The table lists 15 crystals with the zinc-blende structure with their density and lattice parameter a, calculated with PBE in VASP 6.6.1. Values of mean atomic mass follow directly from the chemical formula.

| crystal | density (g/cm³) | mean atomic mass (u) | a (Å) |
|---|---|---|---|
| IrO | 12.67 | 104.11 | 4.78 |
| PbC | 9.55 | 109.61 | 5.34 |
| CdCu | 5.43 | 87.98 | 5.99 |
| NiGe | 5.75 | 65.66 | 5.33 |
| VSi | 3.10 | 39.51 | 5.53 |
| GdN | 7.47 | 85.63 | 5.34 |
| BaTl | 4.55 | 170.86 | 7.93 |
| BP | 2.95 | 20.89 | 4.55 |
| BeS | 2.35 | 20.54 | 4.88 |
| MnSi | 3.50 | 41.51 | 5.40 |
| PbAs | 6.38 | 141.06 | 6.65 |
| FePb | 7.43 | 131.52 | 6.17 |
| CuI | 5.62 | 95.22 | 6.08 |
| TaAl | 6.38 | 103.97 | 6.00 |
| NbMn | 6.11 | 73.92 | 5.44 |

The lattice parameter a of BaTl, 7.93 Å, is the largest lattice parameter a in the table. At the other end stands BP with 4.55 Å. Where the lattice parameter a is larger, the mean atomic mass is mostly higher too. An exception is VSi: its lattice parameter a is larger than that of IrO (5.53 Å against 4.78 Å), yet its mean atomic mass is lower (39.51 u against 104.11 u). The lattice parameter a of PbC (5.34 Å) is close to that of MnSi (5.40 Å). Their mean atomic masses, 109.61 u and 41.51 u, differ clearly.